Calculations with PBE+D3(BJ) in the unnamed code gave the band gap and energy above the bulk of 9 sheets that contain selenium, which are collected in the table.

| crystal | form | band gap (eV) | energy above the bulk (J/m²) |
|---|---|---|---|
| NbMoSe4 | 4 layers | 0.0 | 0.636 |
| W2SeS3 | 4 layers | 0.3 | 0.616 |
| Ti4TeSe3S4 | 3 layers | 0.0 | 0.560 |
| ZrTiTeSe3 | 3 layers | 0.0 | 0.534 |
| Hf4PtSe2S8 | 2 layers | 0.7 | 0.448 |
| TiSnSe2S2 | 2 layers | 0.0 | 0.382 |
| SnSeS | 4 layers | 0.4 | 0.368 |
| GaInSeS | 2 layers | 1.2 | 0.327 |
| Al2SeS | 3 layers | 1.5 | 0.288 |

In general, the energy above the bulk is lower where the band gap is larger. Against the tendency, W2SeS3 shows a larger band gap than TiSnSe2S2 (0.3 eV against 0.0 eV) together with a higher energy above the bulk (0.616 J/m² against 0.382 J/m²).